This file covers 14 crystals of space group P3m1. Their densities of states near the Fermi level are results of calculations with AM05 in SIESTA 5.4.2, not measured values. Structural relaxation was carried out separately, with PBEsol, before the properties were computed. Mean atomic masses are derived from the formulas and do not depend on the calculations.

<table>
<tr><th>crystal</th><th>DOS within 0.2 eV of the Fermi level (states/eV per atom)</th><th>mean atomic mass (u)</th></tr>
<tr><td>FeCoPd</td><td>1.208</td><td>73.7</td></tr>
<tr><td>ZrHfCrN3</td><td>0.325</td><td>60.6</td></tr>
<tr><td>Al3NiCuPt</td><td>0.249</td><td>66.4</td></tr>
<tr><td>Ga2InSb2N</td><td>0.264</td><td>85.3</td></tr>
<tr><td>GeSnPb3C3</td><td>0.148</td><td>106.1</td></tr>
<tr><td>Al3NiCuRu</td><td>0.513</td><td>50.7</td></tr>
<tr><td>GaInSbAs</td><td>0.099</td><td>95.3</td></tr>
<tr><td>In2AsN</td><td>0.182</td><td>79.6</td></tr>
<tr><td>In3Sb2P</td><td>0.047</td><td>103.2</td></tr>
<tr><td>Al3NiPt</td><td>0.209</td><td>66.9</td></tr>
<tr><td>TaNbN</td><td>0.366</td><td>96.0</td></tr>
<tr><td>GePb</td><td>0.398</td><td>139.9</td></tr>
<tr><td>Si3GeSnC3</td><td>0.145</td><td>39.0</td></tr>
<tr><td>Si3Ge2C</td><td>0.129</td><td>40.3</td></tr>
</table>

In this table, the density of states near the Fermi level and the mean atomic mass show no clear relation. Values of the density of states near the Fermi level lie between 0.047 states/eV per atom, for In3Sb2P, and 1.208 states/eV per atom, for FeCoPd. Users should be aware that some crystals in this set exist only on paper, and that calculations of this kind do not show whether every crystal can be made.